This table gathers density, volume per atom and density of states near the Fermi level for 11 crystals that contain copper. All of them came from rSCAN calculations run in VASP 6.6.1.

```
crystal             density (g/cm³)  volume per atom (Å³)  DOS within 0.2 eV of the Fermi level (states/eV per atom)
CuPtIrRu (P4mm)               16.69                13.726                                                       0.64
NiCu3 (Cmmm)                   9.28                11.155                                                       0.50
CuSiSb2 (P4/mmm)               6.93                20.080                                                       0.48
Cu3Ag (Cmmm)                   9.52                13.017                                                       0.29
NiCu2Sn (Pm)                   9.40                13.443                                                       0.43
AlCuIrRu (P4mm)               12.16                13.102                                                       0.80
Cu2Ag3AuSn2 (Amm2)            10.55                17.408                                                       0.26
Al2NiCu (Heusler)              5.99                12.210                                                       0.22
InCuSnBi (P3m1)                8.33                25.221                                                       0.49
Al5CuPt2 (Pm)                  8.33                14.662                                                       0.26
Al5Co2Cu (Pm)                  5.09                12.907                                                       0.33
```

Across these crystals, the density and the volume per atom appeared to vary independently. To get a density, the mean atomic mass was divided by the volume per atom. When the mass was in u and the volume in Å³, a factor of 1.6605 converted the result to g/cm³.

The largest volume per atom belonged to InCuSnBi (25.221 Å³), the smallest to NiCu3 (11.155 Å³). The mean volume per atom was 18.691 Å³ for the 3 crystals that contain tin and 13.857 Å³ for the remainder.